Point defects in crystals that contain bismuth compared by maximum shift of a host atom, outward shift of the neighbours and defect formation energy

Values: maximum shift of a host atom, outward shift of the neighbours and defect formation energy of 10 point defects in crystals that contain bismuth, obtained from PET-MAD-S 1.6+D3(BJ) calculations run in UPET 0.3.1.

| crystal | crystal structure | defect | max. shift of a host atom (Å) | mean outward shift of neighbours (Å) | defect formation energy (eV) |
|---|---|---|---|---|---|
| Bi2Sb4Te9 | Cm | Te vacancy (site 6 of 9), cell of 29 atoms | 0.70 | -0.1 | 1.80 |
| Bi4Se3 | R-3m | Se vacancy (6-fold site), +0.8% biaxial strain in the (0001) plane, cell of 27 atoms | 0.19 | -0.1 | 1.56 |
| BiSb3Te3Se3 | Pm | Te vacancy (next to 1 Bi and 2 Sb), cell of 39 atoms | 0.64 | -0.1 | 1.59 |
| BiSb3Te6 | Cm | Te vacancy (site 4 of 6), cell of 29 atoms | 0.46 | -0.1 | 1.65 |
| BiSb3Te5Se | R3m | Se-on-Te antisite (site 2 of 5), cell of 30 atoms | 0.07 | -0.1 | -0.11 |
| BiSb | R3m | Sb-on-Bi antisite, cell of 32 atoms | 0.08 | 0.0 | 0.10 |
| Bi3Sb3Te8Se | Cm | Sb-on-Bi antisite (site 2 of 3), cell of 30 atoms | 0.09 | 0.0 | 0.36 |
| Bi3SbTe5Se | Cm | Bi vacancy (site 2 of 3), cell of 29 atoms | 0.28 | 0.0 | 2.02 |
| BiSeI | Pnma | I vacancy, cell of 23 atoms | 0.14 | 0.1 | 1.90 |
| Bi2Se3 | Pnma | Se vacancy (site 2 of 3), cell of 39 atoms | 0.28 | 0.2 | 1.02 |

Where the defect formation energy is higher, the maximum shift of a host atom tends to be larger too. The I vacancy in BiSeI goes against this: its defect formation energy is higher than that of the Te vacancy in BiSb3Te3Se3 (1.90 eV against 1.59 eV), yet its maximum shift of a host atom is smaller (0.14 Å against 0.64 Å).

The energies given are those of neutral defects, taking atoms from or giving them to the pure elements.